What follows is a table of 15 crystals that contain aluminium together with their formation energy, density, Debye temperature and elastic constant C33. The values are not measured but calculated, using PET-OMat-S as implemented in UPET 0.3.1.

| crystal | formation energy (eV/atom) | density (g/cm³) | elastic Debye temperature (K) | C33 (GPa) |
|---|---|---|---|---|
| Al2Ga3BN6 (P3m1) | -0.8099 | 4.824 | 781 | 427.54 |
| Al3Co4Si (R3) | -0.4909 | 6.092 | 542 | 304.51 |
| Al5CuWMo (P4/mmm) | -0.1835 | 6.717 | 519 | 265.16 |
| Hf2AlN (P6_3/mmc) | -1.1093 | 10.429 | 403 | 258.57 |
| Ti2Al12WMo (P4/mmm) | -0.3140 | 4.708 | 543 | 245.27 |
| Al3NiRhIr (P4mm) | -0.8863 | 9.179 | 432 | 237.46 |
| CeAl3NiPd (P6_3/mmc) | -0.6950 | 6.190 | 412 | 208.00 |
| Ti5Al10Co (P4mm) | -0.4089 | 3.813 | 575 | 189.94 |
| AlCo5Ag6 (P3m1) | 0.2549 | 9.017 | 268 | 178.62 |
| Al4CuPd (P4/mmm) | -0.2682 | 4.533 | 408 | 164.12 |
| Al3NiAgIr (P4mm) | -0.5452 | 8.617 | 361 | 159.70 |
| Ti2AlAg (P4/mmm) | -0.1935 | 5.754 | 383 | 155.08 |
| AlBSb2 (R3m) | 0.3089 | 4.835 | 315 | 150.14 |
| Al4SbAsP2 (R3m) | -0.4163 | 3.222 | 387 | 137.10 |
| LiAlS2 (R3m) | -1.1559 | 2.023 | 379 | 51.53 |

The elastic constants C33 range from 51.53 GPa for LiAlS2 up to 427.54 GPa for Al2Ga3BN6. The Debye temperature broadly follows the elastic constant C33, so that crystals whose elastic constant C33 is higher tend to have a Debye temperature that is higher too. Compare AlCo5Ag6 and Al4SbAsP2. Although the elastic constant C33 of AlCo5Ag6 is higher (178.62 GPa against 137.10 GPa), its Debye temperature (268 K) is lower than the 387 K of Al4SbAsP2.

The calculations leave open whether all of the crystals considered can be made, and a number of them exist only on paper.